# Computed values: volume per atom and density of crystals of space group P2/m

The table below lists the volume per atom and density of 9 crystals of space group P2/m, all calculated with PET-OMat-S in UPET.

<table>
<tr><th>crystal</th><th>volume per atom (Å³)</th><th>density (g/cm³)</th></tr>
<tr><td>WMo3N4</td><td>10.08</td><td>10.9</td></tr>
<tr><td>Fe5CoNi4</td><td>11.20</td><td>8.5</td></tr>
<tr><td>ZrNb7N8</td><td>11.21</td><td>7.9</td></tr>
<tr><td>Hf3GeO8</td><td>11.97</td><td>8.5</td></tr>
<tr><td>AlCo</td><td>11.99</td><td>6.0</td></tr>
<tr><td>Al5Ni</td><td>14.90</td><td>3.6</td></tr>
<tr><td>Ta3Nb2Ru5</td><td>16.06</td><td>12.8</td></tr>
<tr><td>RbMg4ScAs4</td><td>24.26</td><td>3.6</td></tr>
<tr><td>InAu2PdSn4</td><td>24.51</td><td>9.2</td></tr>
</table>

Next, look at density against volume per atom. Here the values do not follow any clear pattern. Since density is the mean atomic mass divided by the volume per atom, we only need these two numbers. With u and Å³ as units, a factor of 1.6605 turns the ratio into g/cm³. A quick scan shows that the volume per atom ranges from 10.08 Å³ for WMo3N4 up to 24.51 Å³ for InAu2PdSn4.